### Mean nearest-neighbour distance, formation energy and density of states near the Fermi level for a set of crystals that contain zirconium

For 13 crystals that contain zirconium, the mean nearest-neighbour distance, formation energy and density of states near the Fermi level were calculated with r2SCAN using VASP. The results are given below.

| crystal | mean nearest-neighbour distance (Å) | formation energy (eV/atom) | DOS within 0.2 eV of the Fermi level (states/eV per atom) |
|---|---|---|---|
| ZrTi4N5 (I4/m) | 2.10 | -1.937 | 0.415 |
| ZrSi3Ge3C (R3m) | 2.13 | 0.170 | 0.155 |
| ZrW2N3 (Immm) | 2.16 | -0.575 | 0.444 |
| ZrMoN2 (P6_3/mmc) | 2.19 | -1.064 | 0.236 |
| ZrRuN2 (P-6m2) | 2.22 | -0.326 | 0.629 |
| Zr3C2 (P6_3/mmc) | 2.27 | -0.880 | 0.239 |
| Zr2Hf2CN3 (R-3m) | 2.28 | -1.821 | 0.284 |
| Zr4CN3 (Cmmm) | 2.30 | -1.801 | 0.277 |
| ZrWSiC (R3m) | 2.30 | -0.331 | 0.252 |
| Zr2MoN (P6_3/mmc) | 2.45 | -0.763 | 0.961 |
| ZrReSi (P-62m) | 2.59 | -0.844 | 0.243 |
| ZrS (NiAs type) | 2.64 | -1.766 | 0.388 |
| ZrTiSiGe (Pmm2) | 2.68 | -0.518 | 0.435 |

At 0.170 eV/atom, the formation energy of ZrSi3Ge3C is the highest in the set. That of ZrTi4N5, -1.937 eV/atom, is the lowest. The density of states near the Fermi level and the formation energy show no clear relation in this table. Crystals that contain silicon, 4 in number, average a formation energy of -0.381 eV/atom. The rest average -1.215 eV/atom. The results do not indicate which of these crystals can actually be made. Some of them have so far only been proposed on paper.